Computed density, shear modulus and elastic constant C12 of crystals that contain lutetium

The table below lists the density, shear modulus and elastic constant C12 of 9 crystals that contain lutetium, calculated with SevenNet-l3i5 in SevenNet 0.13.0.

| crystal | structure | density (g/cm³) | shear modulus (GPa) | C12 (GPa) |
|---|---|---|---|---|
| LaLuAl2O6 | P4/mmm | 7.34 | 111.5 | 152 |
| Lu2ScAlO6 | R3 | 7.25 | 75.7 | 147 |
| LuGaIn2O6 | R3 | 7.57 | 64.6 | 141 |
| LaLuYScO6 | R3 | 5.63 | 56.1 | 92 |
| La2LuScO6 | R3 | 6.03 | 51.5 | 89 |
| LuH2 | fluorite | 9.28 | 38.2 | 63 |
| LuYO3 | P3m1 | 7.77 | 35.4 | 148 |
| LuS | rock salt | 8.82 | 29.8 | 50 |
| Li2Lu | cubic Laves | 4.72 | 13.2 | 24 |

The highest elastic constant C12 in the table belongs to LaLuAl2O6 and the lowest elastic constant C12 to Li2Lu. As a tendency, a crystal with a higher elastic constant C12 also has a higher shear modulus. LuYO3 and LaLuYScO6 go against this tendency. The elastic constant C12 is 148 GPa for LuYO3 and 92 GPa for LaLuYScO6, so it is higher for LuYO3, but the shear modulus of LuYO3 is lower: 35.4 GPa compared with 56.1 GPa. Among the crystals in the table, 6 contain oxygen. Their mean elastic constant C12 is 128 GPa, compared with 46 GPa for all others.